Crystals with the rock-salt structure and their lattice parameter a, Debye temperature and bulk modulus

Below are 13 crystals with the rock-salt structure. For each, the lattice parameter a, Debye temperature and bulk modulus are given. The values come from MACE-MPA-0 calculations in MACE.

| crystal | a (Å) | elastic Debye temperature (K) | bulk modulus (GPa) |
|---|---|---|---|
| TiC | 4.3325 | 980.1 | 274.6 |
| TiO | 4.2596 | 564.9 | 217.6 |
| ZnS | 5.0925 | 399.7 | 84.5 |
| SnN | 4.9064 | 382.1 | 155.1 |
| LaO | 5.0999 | 377.4 | 163.0 |
| ThC | 5.3424 | 307.1 | 137.8 |
| LiBr | 5.5273 | 258.6 | 26.1 |
| LaSe | 6.1007 | 245.9 | 67.2 |
| ScBi | 6.0217 | 230.9 | 60.0 |
| PbO | 5.2733 | 227.5 | 93.5 |
| RbF | 5.7195 | 215.2 | 23.1 |
| EuTe | 6.5259 | 193.4 | 38.7 |
| CdTe | 6.1442 | 180.2 | 44.2 |

As a rule, the lattice parameter a is smaller where the bulk modulus is higher. The rule is not strict. An exception: LaSe has a higher bulk modulus than LiBr (67.2 GPa against 26.1 GPa). Its lattice parameter a is larger all the same (6.1007 Å against 5.5273 Å). Of all entries, TiC has the highest bulk modulus: 274.6 GPa. At the other end is RbF, with 23.1 GPa.